## Calculated band gaps of crystals that contain arsenic

For 13 crystals that contain arsenic, the band gaps were calculated with PBEsol, using CP2K. The results are given in the table below. The structures used here come from an earlier relaxation with PBE. The mean atomic mass in the table is not a result of the calculations. It follows directly from the formula.

| crystal | band gap (eV) | mean atomic mass (u) |
|---|---|---|
| WAs2 (C2/m) | 0.000 | 111.2 |
| Ga5Sb2As3 (R3m) | 0.000 | 81.7 |
| NbAs2 (C2/m) | 0.000 | 80.9 |
| Ga3InAs4 (P3m1) | 0.000 | 78.0 |
| CuAsSe2 (R3m) | 0.266 | 74.1 |
| Ga3SbAsP (Cm) | 0.000 | 72.8 |
| AlGa5As6 (C222) | 0.290 | 68.8 |
| Al4Sb3As (P3m1) | 0.156 | 68.5 |
| TiAs (P6_3/mmc) | 0.000 | 61.4 |
| Al5GaAs6 (Pmm2) | 1.308 | 54.5 |
| Al5GaAs5P (Pm) | 1.174 | 50.9 |
| K4Na2Al2As3P (Cm) | 1.029 | 42.7 |
| NaMgAs (P4/nmm) | 0.778 | 40.7 |

Taking the 5 crystals that contain aluminium as one group, their mean band gap is 0.791 eV. The remaining crystals have a mean of 0.131 eV. In most cases, a larger band gap goes together with a lower mean atomic mass. Compare CuAsSe2 and TiAs: the band gap is larger for CuAsSe2 (0.266 eV as opposed to 0.000 eV), yet the mean atomic mass of CuAsSe2 is higher, at 74.1 u against 61.4 u. The same departure from the tendency is seen for Al5GaAs6 relative to NaMgAs. Al5GaAs6 has a larger band gap, 1.308 eV as opposed to 0.778 eV. Its mean atomic mass is nevertheless higher, at 54.5 u compared with 40.7 u for NaMgAs.